## Films with (001) faces: calculated work function, density of states near the Fermi level and net spin moment per atom

For 10 films with (001) faces, the work function, density of states near the Fermi level and net spin moment per atom were calculated with revPBE using SIESTA 5.4.2, and the results are collected in the table. The crystal structures had been relaxed beforehand with PBE.

| crystal | crystal structure | film | work function (eV) | DOS within 0.2 eV of the Fermi level (states/eV per atom) | net moment per atom (μB) |
|---|---|---|---|---|---|
| Fe4Ni(001) | I4/mmm | 14.2 Å | 3.223 | 0.96 | 2.3 |
| HfFe2Ni2As2(001) | – | 8 Å, Fe at the surface | 3.927 | 0.94 | 0.8 |
| Co(001) | fcc | 8.8 Å | 4.034 | 1.17 | 1.7 |
| Mn2AlSb(001) | P2_1 | 4.9 Å | 4.037 | 0.63 | 1.6 |
| TiVSi4(001) | P2/c | 6.1 Å | 4.060 | 0.61 | 0.2 |
| TaVWSi6(001) | – | 13 Å, V at the surface | 4.101 | 0.55 | 0.1 |
| Mn3CrB4(001) | – | 8 Å, Cr at the surface | 4.181 | 0.67 | 0.7 |
| HfCo2Ni2As2(001) | – | 8 Å, Co at the surface | 4.262 | 1.05 | 0.4 |
| MnB(001) | – | 8 Å, Mn at the surface | 4.457 | 0.68 | 0.8 |
| VO2(001) | C2/m | 18.5 Å | 4.491 | 0.42 | 0.3 |

The largest net spin moment per atom in the table was found for Fe4Ni(001) (2.3 μB), the smallest net spin moment per atom for TaVWSi6(001) (0.1 μB). On the whole, the net spin moment per atom was larger where the density of states near the Fermi level was higher, although the tendency was not strict. The tendency did not hold for HfCo2Ni2As2(001) and Mn2AlSb(001). Although the density of states near the Fermi level of HfCo2Ni2As2(001) was higher (1.05 states/eV per atom, compared with 0.63 states/eV per atom), its net spin moment per atom came out smaller (0.4 μB, compared with 1.6 μB). Among the crystals in the table, 3 contain vanadium. Their mean net spin moment per atom came to 0.2 μB, while the remaining crystals averaged 1.2 μB.